Crystals of space group R-3m compared by Fermi velocity and density of states near the Fermi level

Calculations with LDA (VWN) in FLEUR MaX-R8.1 supplied the Fermi velocity and density of states near the Fermi level for the 14 crystals of space group R-3m listed here. The atomic positions and cell shapes come from a prior relaxation at the PBEsol level. The column for mean atomic mass stands apart from the others, since it is obtained from the formula alone.

| crystal | mean Fermi velocity (×10⁵ m/s) | DOS within 0.2 eV of the Fermi level (states/eV per atom) | mean atomic mass (u) |
|---|---|---|---|
| NaWO2 | 7.2 | 0.219 | 59.7 |
| Zr2CO | 6.8 | 0.299 | 52.6 |
| Sn2CO | 6.1 | 0.393 | 66.4 |
| TiCrC2 | 2.9 | 0.481 | 31.0 |
| HfTaSi2 | 4.7 | 0.552 | 103.9 |
| AgW3 | 4.8 | 0.580 | 164.8 |
| InCuTe2 | 6.7 | 0.600 | 108.4 |
| La2C | 4.0 | 0.707 | 96.6 |
| TiW3 | 5.0 | 0.839 | 149.8 |
| NiCu | 3.6 | 0.842 | 61.1 |
| Sc2C | 1.8 | 0.860 | 34.0 |
| Y2C | 2.3 | 0.945 | 63.3 |
| TiCu | 3.4 | 1.081 | 55.7 |
| NiPd | 2.9 | 1.668 | 82.6 |

The spread in Fermi velocity is bounded by Sc2C, at 1.8 ×10⁵ m/s, and NaWO2, at 7.2 ×10⁵ m/s. Crystals with a higher density of states near the Fermi level tend, on the whole, to have a lower Fermi velocity. The tendency does not hold everywhere. For TiW3, the density of states near the Fermi level is 0.839 states/eV per atom, above the 0.481 states/eV per atom of TiCrC2, but the Fermi velocity of TiW3, 5.0 ×10⁵ m/s, is higher than that of TiCrC2, 2.9 ×10⁵ m/s. Replacing one element by its heavier neighbours in the same group raises the Fermi velocity each time: Sc2C 1.8 ×10⁵ m/s, Y2C 2.3 ×10⁵ m/s, La2C 4.0 ×10⁵ m/s.